### Summary of computed elastic constant C12 and shear modulus for crystals of space group P3m1

The table lists the elastic constant C12 and shear modulus of 14 crystals of space group P3m1, calculated with PET-MAD-S 1.6 in UPET.

| crystal | C12 (GPa) | shear modulus (GPa) |
|---|---|---|
| TaMo2CN2 | 167 | 162 |
| ZrZnN2 | 129 | 90 |
| SiSnC | 58 | 65 |
| Al2InPN2 | 70 | 61 |
| Al3In3PN5 | 99 | 57 |
| AlGaIn4Sb2As4 | 36 | 26 |
| Mg3Zn3SeS5 | 49 | 25 |
| Mg5Hg3SeS7 | 47 | 17 |
| CuAg2Sn | 73 | 17 |
| NaPdPtSb | 81 | 16 |
| GeSn2Pb3 | 29 | 16 |
| ZnHg2Te2S | 35 | 13 |
| Cd2HgTe2Se | 32 | 12 |
| LiInTe2 | 21 | 9 |

The shear modulus ranged from 9 GPa for LiInTe2 to 162 GPa for TaMo2CN2. In most cases, a higher elastic constant C12 was accompanied by a higher shear modulus. Compared with AlGaIn4Sb2As4, NaPdPtSb had a higher elastic constant C12 (81 GPa against 36 GPa) but a lower shear modulus (16 GPa against 26 GPa), contrary to the trend. The 4 crystals that contain nitrogen had a mean shear modulus of 92 GPa, compared with 22 GPa for the remainder.